Computed shear modulus and lattice parameter a for crystals of space group Pnnm

The table holds 9 crystals of space group Pnnm. It lists their shear modulus and lattice parameter a. MACE was used to compute these with MACE-MPA-0. The mean atomic mass does not come from the calculations. The formula fixes it.

| crystal | shear modulus (GPa) | a (Å) | mean atomic mass (u) |
|---|---|---|---|
| CoNiSn2 | 41.81 | 5.1675 | 88.8 |
| MgGe2B2 | 41.14 | 5.8145 | 38.2 |
| CuPtSn2 | 32.93 | 5.2352 | 124.0 |
| CoPdSn2 | 31.77 | 5.5015 | 100.7 |
| LaAuO2 | 28.32 | 5.6684 | 92.0 |
| Mg3B2Se6 | 21.16 | 5.9794 | 51.7 |
| CuAuSn2 | 20.12 | 5.3155 | 124.5 |
| LaAuS2 | 14.85 | 6.4000 | 100.0 |
| LaAuSe2 | 13.25 | 6.6828 | 123.5 |

Of all crystals here, CoNiSn2 has the highest shear modulus. Its value is 41.81 GPa. The lowest shear modulus is that of LaAuSe2, at 13.25 GPa. Crystals with a higher shear modulus mostly have a smaller lattice parameter a. This is a tendency, not a strict rule. MgGe2B2 and CuAuSn2 go against this tendency. MgGe2B2 has the higher shear modulus, 41.14 GPa against 20.12 GPa. Yet its lattice parameter a is larger, 5.8145 Å against 5.3155 Å. Only one element differs along LaAuO2 28.32 GPa, LaAuS2 14.85 GPa, LaAuSe2 13.25 GPa. It moves down the periodic table within its group. The shear modulus goes down each time.